# Computed outward shift of the neighbours and maximum shift of a host atom of point defects in crystals that contain lithium

The outward shift of the neighbours and maximum shift of a host atom given here for 15 point defects in crystals that contain lithium came from PBEsol calculations run in VASP.

```
crystal,crystal structure,defect,mean outward shift of neighbours (Å),max. shift of a host atom (Å)
LiZn,CsCl type,"Li vacancy, cell of 31 atoms",-0.22,0.22
CaLi2,cubic Laves,"Li vacancy, cell of 23 atoms",-0.04,0.05
LiCoAs,P4/nmm,"As vacancy, cell of 23 atoms",-0.02,0.08
LiMgPt4,P-6,"Pt-on-Mg antisite, cell of 36 atoms",-0.02,0.11
LiCl,R-3m,"Cl vacancy, +1% biaxial strain in the (111) plane, cell of 31 atoms",-0.02,0.02
Li2MgPb,P6_3/mmc,"Li-on-Pb antisite, cell of 24 atoms",0.02,0.11
Li2VO2,C2/m,"Li-on-V antisite, cell of 30 atoms",0.02,0.12
LiAlSn2O6,R3,"Li-on-Sn antisite (site 1 of 2), cell of 40 atoms",0.07,0.35
Li2TaNbO6,R3,"Li-on-Nb antisite, cell of 40 atoms",0.08,0.24
Li3Pb,Fm-3m,"Li-on-Pb antisite, cell of 32 atoms",0.10,0.12
Li2FeNiO4,I-4m2,"Ni vacancy, cell of 31 atoms",0.11,0.13
Li2ZrWO6,R3,"Li vacancy (6-fold site), cell of 39 atoms",0.12,0.14
Sr4LiMg,I422,"Sr-on-Mg antisite, cell of 24 atoms",0.14,0.14
Li8CeO6,R-3,"O vacancy, cell of 29 atoms",0.16,0.35
Li2WO4,spinel,"O vacancy, cell of 27 atoms",0.56,0.57
```

The maximum shift of a host atom was largest for the O vacancy in Li2WO4 and smallest for the Cl vacancy in LiCl, with values of 0.57 Å and 0.02 Å. A larger maximum shift of a host atom tended to go with a larger outward shift of the neighbours in this table. An example that did not follow was the Li vacancy in LiZn against the Li-on-Pb antisite in Li2MgPb. The maximum shift of a host atom was 0.22 Å for the Li vacancy in LiZn and 0.11 Å for the Li-on-Pb antisite in Li2MgPb, yet the outward shift of the neighbours of the Li vacancy in LiZn (-0.22 Å) was smaller than that of the Li-on-Pb antisite in Li2MgPb (0.02 Å).